We calculated the outward shift of the neighbours, maximum shift of a host atom and defect formation energy of 17 germanium vacancies in crystals that contain germanium with PET-OMat-S, using UPET 0.3.1, and collected the results in the table.

| crystal | crystal structure | defect | mean outward shift of neighbours (Å) | max. shift of a host atom (Å) | defect formation energy (eV) |
|---|---|---|---|---|---|
| BaAlGe | P-6m2 | Ge vacancy, cell of 23 atoms | -0.092 | 0.092 | 2.252 |
| Ge2SiN4 | Cc | Ge vacancy (site 1 of 2), cell of 27 atoms | 0.013 | 0.146 | 7.831 |
| HfGeO4 | I4_1/a | Ge vacancy, cell of 23 atoms | 0.158 | 0.169 | 10.443 |
| Ta3SiGe5 | C2 | Ge vacancy (next to 5 Ge and 5 Ta), cell of 26 atoms | -0.026 | 0.219 | 0.967 |
| GeC | P-6m2 | Ge vacancy, cell of 35 atoms | 0.236 | 0.236 | 3.459 |
| CaRu2Ge2 | I4/mmm | Ge vacancy, cell of 24 atoms | -0.218 | 0.285 | 3.819 |
| Si3Ge3SnC | R3m | Ge vacancy (site 1 of 3), cell of 31 atoms | -0.280 | 0.306 | 2.709 |
| Si3GeSnC3 | Cm | Ge vacancy, cell of 31 atoms | -0.198 | 0.331 | 1.689 |
| Ge4SN4O | Cm | Ge vacancy (4-fold site), cell of 29 atoms | 0.090 | 0.352 | 9.323 |
| SiGe3 | P-6m2 | Ge vacancy (site 2 of 3), cell of 31 atoms | -0.176 | 0.442 | 2.331 |
| Si4GeC3 | Pm | Ge vacancy (site 2 of 2), cell of 31 atoms | -0.298 | 0.446 | 0.154 |
| Ge2SnTe2Se | P3m1 | Ge vacancy (6-fold site), cell of 23 atoms | 0.051 | 0.534 | 0.425 |
| Si5Ge | Imm2 | Ge vacancy, cell of 29 atoms | -0.308 | 0.543 | 3.544 |
| Ge3Sn | Cm | Ge vacancy (site 8 of 9), cell of 23 atoms | -0.240 | 0.547 | 2.139 |
| Cd2SiGeAs4 | I-4 | Ge vacancy, cell of 31 atoms | -0.585 | 0.646 | 2.534 |
| GeS2 | I-42d | Ge vacancy, cell of 23 atoms | -0.653 | 0.952 | 3.320 |
| Si6Ge7Sn | R3m | Ge vacancy (site 7 of 7), cell of 41 atoms | -0.626 | 2.069 | 2.781 |

Start with the extremes: the maximum shift of a host atom is largest for the Ge vacancy in Si6Ge7Sn, at 2.069 Å, and smallest for the Ge vacancy in BaAlGe, at 0.092 Å. As a rule, the larger the maximum shift of a host atom, the smaller the outward shift of the neighbours, though not without exceptions. One pair that goes against it is the Ge vacancy in Ge2SnTe2Se (maximum shift of a host atom 0.534 Å, outward shift of the neighbours 0.051 Å) and the Ge vacancy in CaRu2Ge2 (maximum shift of a host atom 0.285 Å, outward shift of the neighbours -0.218 Å). The Ge vacancy in Ge2SnTe2Se has the larger maximum shift of a host atom, yet its outward shift of the neighbours is larger. The Ge vacancy in GeC is another exception: its maximum shift of a host atom is larger than that of the Ge vacancy in BaAlGe (0.236 Å against 0.092 Å), yet its outward shift of the neighbours is larger (0.236 Å against -0.092 Å). Compare the Ge vacancy in Ge2SnTe2Se and the Ge vacancy in Si5Ge: the maximum shift of a host atom is almost equal (0.534 Å against 0.543 Å), while the outward shift of the neighbours is 0.051 Å against -0.308 Å.

These are neutral defects, and their energies refer to exchange of atoms with the pure elements.